# Data for crystals of space group C2/c that contain nitrogen: volume per atom, effective electron mass and minimum direct gap

Values of volume per atom, effective electron mass and minimum direct gap are given for 6 crystals of space group C2/c that contain nitrogen. They were obtained from r2SCAN calculations run in VASP. Mean atomic masses are derived from the formulas, not from the calculations.

```
crystal   volume per atom (Å³)  electron mass (mₑ)  mean atomic mass (u)  minimum direct gap (eV)
Mg3Al2N4                 10.74               0.293                  20.3                     3.49
YAl2N3                   10.88               0.433                  30.8                     2.61
Sc3InN4                  11.78               0.432                  38.2                     1.52
YGa2N3                   11.40               0.188                  45.1                     2.13
YIn2N3                   13.36               0.155                  60.1                     1.48
Hf2N2O                   12.37               0.775                  80.2                     2.56
```

The table shows a broad positive relation between mean atomic mass and volume per atom: a higher mean atomic mass usually accompanies a larger volume per atom. A deviation: YGa2N3 has mean atomic mass 45.1 u and volume per atom 11.40 Å³, while Sc3InN4 has mean atomic mass 38.2 u and volume per atom 11.78 Å³. Although the mean atomic mass of YGa2N3 is higher, its volume per atom is smaller.